**Calculated Fermi velocity and lattice parameter c of crystals of the WC type**

Given: the Fermi velocity and lattice parameter c of 7 crystals of the WC type, as calculated with optB88-vdW in SIESTA. Only the mean atomic mass is taken from the formula. The calculations do not supply it.

| crystal | mean Fermi velocity (×10⁵ m/s) | mean atomic mass (u) | c (Å) |
|---|---|---|---|
| AgPd | 6.4 | 107 | 4.71 |
| CuAg | 11.7 | 86 | 4.44 |
| NbP | 2.9 | 62 | 3.35 |
| MoP | 5.9 | 63 | 3.21 |
| TaC | 3.7 | 96 | 2.88 |
| MoN | 6.0 | 55 | 2.86 |
| BN | 8.5 | 12 | 2.26 |

Crystals with a higher mean atomic mass mostly have a larger lattice parameter c. TaC and NbP go against it. Although the mean atomic mass of TaC (96 u) is higher than that of NbP (62 u), its lattice parameter c (2.88 Å) is smaller than the 3.35 Å of NbP. The lattice parameter c ranges from 2.26 Å for BN to 4.71 Å for AgPd.